**Electron affinity and minimum direct gap for a set of films that contain scandium**

For 7 films that contain scandium we calculated the electron affinity and minimum direct gap with RPBE, running SIESTA 5.4.2, and the results are summarised below. Relaxation of the structures had been done with PBE ahead of these runs.

| crystal | crystal structure | film | electron affinity (eV) | minimum direct gap (eV) |
|---|---|---|---|---|
| YSc2N3(010) | C2/m | 9.9 Å | 1.7 | 0.975 |
| Sc2AlN3(001) | I4/mmm | 6.5 Å | 1.8 | 0.800 |
| ScAlO3(001) | C2/m | 6.4 Å | 2.1 | 3.967 |
| Sc2TiSiO7(010) | Cm | 8.8 Å | 2.3 | 3.818 |
| Na3ScCl6(010) | P2_1/c | 14.4 Å | 3.4 | 3.275 |
| ScTaO4(001) | P2/c | 5.1 Å | 3.6 | 2.979 |
| ScAl3Ga2N6(010) | C2/m | 13.4 Å | 4.2 | 0.497 |

ScAl3Ga2N6(010) has the largest electron affinity in the table (4.2 eV), and YSc2N3(010) the smallest electron affinity (1.7 eV). In this table there is no clear relation between electron affinity and minimum direct gap.